# Calculated band gaps of crystals of three elements

The table lists the band gaps of 12 crystals of three elements, calculated with HSE06@PBE in GPAW 26.7.0. All crystal structures had been relaxed with PBE+D3(BJ) before these calculations. The mean atomic mass in the table was obtained from the chemical formula and was not a result of the calculations.

| crystal | structure | band gap (eV) | mean atomic mass (u) |
|---|---|---|---|
| B2PN | C2/m | 0.840 | 17 |
| Mg2BrCl3 | Pm | 6.137 | 39 |
| TaSbF8 | Cmmm | 4.069 | 45 |
| As2Se3S11 | P-1 | 1.508 | 46 |
| Bi3As5O12 | P1 | 3.723 | 60 |
| As4Se3S3 | Cm | 1.191 | 63 |
| InSbS3 | C2/m | 1.664 | 67 |
| Hg2GeO4 | Fddd | 1.950 | 77 |
| WMo3Se8 | P-6m2 | 1.171 | 92 |
| BiBrO | P4/nmm | 3.066 | 102 |
| Bi4Se3S3 | C2/m | 0.613 | 117 |
| LaYI6 | R3 | 4.192 | 124 |

- Among these crystals, the band gap reached its maximum of 6.137 eV for Mg2BrCl3 and its minimum of 0.613 eV for Bi4Se3S3.
- The mean atomic mass and the band gap did not show any consistent trend with respect to each other in this set.
- For the 4 crystals that contain selenium, the band gap averaged 1.121 eV. The other crystals averaged 3.205 eV.